## Comparing lattice parameter a, elastic constant C13 and minimum optical phonon frequency across crystals of space group R3

For 15 crystals of space group R3, we compute the lattice parameter a, elastic constant C13 and minimum optical phonon frequency with SevenNet-l3i5+D3(BJ), using SevenNet, and collect the results in the table below.

```
crystal     a (Å)  C13 (GPa)  min. optical phonon at Γ (cm⁻¹)
LiNbAgSbO6   5.38     110.82                             83.5
ScAlIn2O6    5.30     107.21                            142.4
MgZn5O6      5.66     100.63                             95.3
CdGeCl6      6.37       3.57                             48.2
Na2TaNbO6    5.52      75.77                             66.7
MgCdSn2O6    5.43      82.23                            114.3
Y3AlO6       5.56      92.88                            154.9
AlIn3O6      5.36     106.07                            132.4
ScAlGa2O6    5.06     117.22                            166.8
AlGaIn2S6    6.36      50.31                             59.4
Al3InO6      4.98     110.12                            181.4
Mg2HfTiO6    5.19      85.79                            160.8
Sc3SbO6      5.51      75.55                             89.5
Y3SbO6       5.89      62.70                             95.8
HfZn2SiO6    5.09     145.50                             78.6
```

Of all the crystals here, HfZn2SiO6 shows the highest elastic constant C13, at 145.50 GPa, while CdGeCl6 shows the lowest elastic constant C13, at 3.57 GPa. As a rule, the table shows a smaller lattice parameter a for crystals whose elastic constant C13 is higher. Compared with Mg2HfTiO6, LiNbAgSbO6 goes against the trend. It has a higher elastic constant C13, 110.82 GPa instead of 85.79 GPa, and still its lattice parameter a of 5.38 Å is larger than the 5.19 Å of Mg2HfTiO6.